## Table of minimum direct gap, electron affinity and ionisation energy for sheets that contain tellurium

Below are the minimum direct gap, electron affinity and ionisation energy of 7 sheets that contain tellurium. All values were calculated with PBE using Quantum ESPRESSO 7.5. Structures used here come from an earlier relaxation with PBE+D3(BJ).

```
crystal             form  minimum direct gap (eV)  electron affinity (eV)  ionisation energy (eV)
ZrTeSe          2 layers                     0.57                   5.210                    5.48
Sc2Te3          3 layers                     0.97                   4.894                    5.15
Hf3Te2SeS3  single layer                     0.97                   4.726                    4.88
BiSbTe3     single layer                     1.03                   4.243                    5.11
BiSbTeSe2       3 layers                     0.49                   4.736                    5.22
Bi2TeSe2        3 layers                     0.64                   4.812                    5.46
Bi2Te3          3 layers                     0.47                   4.440                    4.91
```

The highest ionisation energy in the table belongs to ZrTeSe (5.48 eV), the lowest to Hf3Te2SeS3 (4.88 eV). Electron affinity and ionisation energy tend to rise together here: a higher ionisation energy mostly comes with a larger electron affinity. BiSbTe3 and Hf3Te2SeS3 go against this tendency. The ionisation energy of BiSbTe3 is higher (5.11 eV against 4.88 eV), but its electron affinity is smaller (4.243 eV against 4.726 eV). The 4 crystals that contain selenium have a mean ionisation energy of 5.26 eV, the others one of 5.06 eV.